### Net spin moment per atom and mean nearest-neighbour distance in a set of crystals that contain oxygen

Calculations with r2SCAN, performed in VASP, provide the net spin moment per atom and mean nearest-neighbour distance of the 8 crystals that contain oxygen tabulated below. The mean atomic mass in the table is not a calculated result but follows directly from the chemical formula.

```
crystal,structure,net moment per atom (μB),mean atomic mass (u),mean nearest-neighbour distance (Å)
FeSbO4,Cmmm,0.0,40.3,1.984
Hf2TiTaO8,P2,0.1,59.5,2.000
HfTaRu2O8,C2/m,0.2,57.5,2.004
Li2Mn3GaO8,R-3m,0.6,26.9,1.923
Mo3PbO8,Immm,0.3,51.9,2.000
Ti2VWO8,Cmmm,0.2,38.2,1.937
SrEuZrHfO6,F-43m,0.7,60.5,2.226
VPO4,Cmcm,0.3,24.3,1.599
```

The mean nearest-neighbour distance and the net spin moment per atom do not appear to be related in any systematic way for these crystals. The net spin moment per atom ranges from 0.0 μB for FeSbO4 to 0.7 μB for SrEuZrHfO6.